Crystals of space group P3m1: density and mean nearest-neighbour distance

Calculations with SevenNet-l3i5, carried out in SevenNet, provide the density and mean nearest-neighbour distance of the 9 crystals of space group P3m1 listed in the table below. It should be kept in mind that the mean atomic mass follows from the formula and is therefore not an outcome of the calculations.

\begin{tabular}{lrrr}
\hline
crystal & density (g/cm³) & mean atomic mass (u) & mean nearest-neighbour distance (Å) \\
\hline
TiSi3O8 & 1.893 & 21.7 & 1.636 \\
MgBeO2 & 2.814 & 16.3 & 1.727 \\
LaScO3 & 5.405 & 46.4 & 2.195 \\
MgZn2CdS4 & 3.667 & 49.5 & 2.400 \\
Si5Ge6Pb & 4.592 & 65.3 & 2.456 \\
Mn2Ni2Te2SeS & 6.379 & 74.2 & 2.521 \\
Ge5Sn & 5.229 & 80.3 & 2.523 \\
ZnHgTeSe & 6.524 & 118.1 & 2.598 \\
ScCuTe2 & 5.749 & 90.9 & 2.666 \\
\hline
\end{tabular}

A tendency can be observed for the density to be higher in crystals whose mean atomic mass is higher, though not without exceptions. Compared with LaScO3, Si5Ge6Pb has the higher mean atomic mass (65.3 u against 46.4 u) and nevertheless the lower density (4.592 g/cm³ against 5.405 g/cm³), contrary to the tendency.

Although the atoms of Si5Ge6Pb are heavier, it is the less dense of the two. This is because they occupy more space, with a volume per atom of 23.6 Å³ against 14.2 Å³ for LaScO3. Since density is the mean atomic mass divided by the volume per atom, the additional volume more than compensates for the greater mass. The density ranges from 1.893 g/cm³ for TiSi3O8 to 6.524 g/cm³ for ZnHgTeSe. The 3 crystals that contain tellurium have a mean density of 6.217 g/cm³, against 3.933 g/cm³ for the remaining crystals.